Using MACE 0.3.16 with MACE-MPA-0, the formation energy, Debye temperature and maximum zone-centre phonon frequency without LO shift of 12 crystals of three elements were calculated, and they are listed in the following table. The mean atomic mass in the table is not a calculated result but follows directly from the formula.

```
crystal   structure  formation energy (eV/atom)  mean atomic mass (u)  elastic Debye temperature (K)  max. phonon at Γ, no LO shift (cm⁻¹)
Ni8Si7Ge         R3                     -0.4192                 46.17                          447.5                                   362
NbMoN          P3m1                     -0.4969                 67.62                          275.5                                   495
GeC2O6           C2                     -1.2457                 21.41                          688.7                                  1063
CoNiCu2        R-3m                      0.0730                 61.18                          427.1                                   252
Ga2FeAg        Amm2                      0.0767                 75.79                          230.3                                   230
FeCo3Pt4      P-4m2                     -0.0964                126.62                          345.1                                   224
GeSn2C         P3m1                      0.5722                 80.52                          236.7                                   492
Li6CS         P-6m2                     -0.2963                 10.71                          524.0                                   502
MnPtGe     P4_2/mmc                     -0.2810                107.55                          202.3                                   214
Hf4MoN5        R-3m                     -1.4960                 87.99                          437.4                                   470
In8AuPd        C222                     -0.1666                122.20                          105.8                                   141
Y2Mg3Bi4      P-43m                     -0.2780                120.74                           92.5                                   222
```

As a tendency, the maximum zone-centre phonon frequency without LO shift increases with the Debye temperature, so crystals with a higher Debye temperature mostly show a higher maximum zone-centre phonon frequency without LO shift. Compared with NbMoN, Ni8Si7Ge has a higher Debye temperature (447.5 K against 275.5 K) but a lower maximum zone-centre phonon frequency without LO shift (362 cm⁻¹ against 495 cm⁻¹), which runs against the trend. Taking the 3 crystals that contain carbon separately, their mean Debye temperature is 483.1 K, compared with 284.8 K for the remaining crystals. The Debye temperature ranges from 92.5 K for Y2Mg3Bi4 to 688.7 K for GeC2O6.